# Exercise: outward shift of the neighbours and gap between filled and empty levels for point defects in crystals that contain molybdenum

The table holds calculated outward shift of the neighbours and gap between filled and empty levels for 10 point defects in crystals that contain molybdenum. The method was r2SCAN+D3(BJ), and the program was VASP.

```
crystal     crystal structure                                              defect  mean outward shift of neighbours (Å)  gap between filled and empty levels (eV)
W2Mo2Se7S                P3m1   Se-on-W antisite (next to 6 Se), cell of 36 atoms                                 0.135                                     0.000
W3MoS8                   Pmm2           W vacancy (site 2 of 3), cell of 23 atoms                                 0.019                                     0.000
WMoS4                   P-6m2                         W vacancy, cell of 23 atoms                                 0.019                                     0.000
MoSeS                   P-3m1   S-on-Mo antisite (next to 6 Se), cell of 36 atoms                                 0.117                                     0.000
WMoSe3S                  P3m1                   S-on-W antisite, cell of 24 atoms                                 0.039                                     0.059
W3MoSe5S3                P3m1           S vacancy (site 2 of 3), cell of 35 atoms                                −0.022                                     0.099
Mo4Te3SeS4                 Pm          Te vacancy (site 3 of 3), cell of 23 atoms                                −0.067                                     0.164
WMoTeSe3                 P3m1          Se vacancy (site 6 of 6), cell of 35 atoms                                −0.127                                     0.308
WMo3Se2S6                Pmm2  S vacancy (next to 1 Mo and 2 W), cell of 23 atoms                                −0.034                                     0.338
WMoSeS3                  P3m1    W-on-Mo antisite (next to 6 S), cell of 36 atoms                                −0.003                                     0.826
```

Of all the crystals, the Se-on-W antisite in W2Mo2Se7S has the largest outward shift of the neighbours. It is 0.135 Å. At the other end stands the Se vacancy in WMoTeSe3, with −0.127 Å. There is a trend. A larger outward shift of the neighbours tends to go with a smaller gap between filled and empty levels. Not every pair follows the trend. Take the W-on-Mo antisite in WMoSeS3 and the Te vacancy in Mo4Te3SeS4, with an outward shift of the neighbours of −0.003 Å and −0.067 Å. The gap between filled and empty levels values are 0.826 eV and 0.164 eV. So the gap between filled and empty levels of the W-on-Mo antisite in WMoSeS3 is larger, against the trend.